Values of minimum direct gaps for crystals that contain caesium

This table lists the minimum direct gaps of 8 crystals that contain caesium, calculated with PBE in FLEUR. These calculations start from structures that were relaxed with LDA beforehand. The mean atomic mass column comes straight from the chemical formula, not from the calculations.

| crystal | structure | minimum direct gap (eV) | mean atomic mass (u) |
|---|---|---|---|
| CsCl | CsCl type | 5.26 | 84.18 |
| Cs2SnCl6 | Fm-3m | 2.58 | 66.36 |
| Cs2LiBiCl6 | P4/mmm | 1.37 | 69.44 |
| CsGaF4 | I-4m2 | 5.98 | 46.44 |
| Cs2AgBiF6 | Fm-3m | 3.44 | 69.67 |
| CsBiF6 | R-3 | 3.35 | 56.98 |
| Cs2HgF4 | I4/mmm | 3.63 | 77.49 |
| Cs2TeCl6 | Fm-3m | 2.69 | 67.35 |

CsGaF4 comes out on top for minimum direct gap with 5.98 eV, while Cs2LiBiCl6 sits at the bottom with 1.37 eV. Knowing the mean atomic mass of a crystal here doesn't tell you much about its minimum direct gap. On average, the minimum direct gap is 2.72 eV for the 3 crystals that contain bismuth and 4.03 eV for the rest. The mean atomic mass hardly tells Cs2LiBiCl6 and Cs2AgBiF6 apart (69.44 u against 69.67 u). The minimum direct gap does, with 1.37 eV against 3.44 eV.